Calculated density of states near the Fermi level and Drude plasma energy for crystals of the CsCl type

The density of states near the Fermi level and Drude plasma energy given below for 7 crystals of the CsCl type come from calculations with WC in FLEUR. We took structures that had already been relaxed with PBE.

```
crystal  DOS within 0.2 eV of the Fermi level (states/eV per atom)  Drude plasma energy (eV)
AlCo                                                          0.43                      3.95
HfRu                                                          0.23                      4.13
YZn                                                           1.15                      4.14
HfOs                                                          0.14                      4.29
LaZn                                                          1.07                      4.72
ZrOs                                                          0.20                      4.96
AlRu                                                          0.81                      7.70
```

We see no clear connection between the density of states near the Fermi level and the Drude plasma energy among these crystals. At one end of the range sits AlRu, whose Drude plasma energy is 7.70 eV, and at the other end sits AlCo, with 3.95 eV.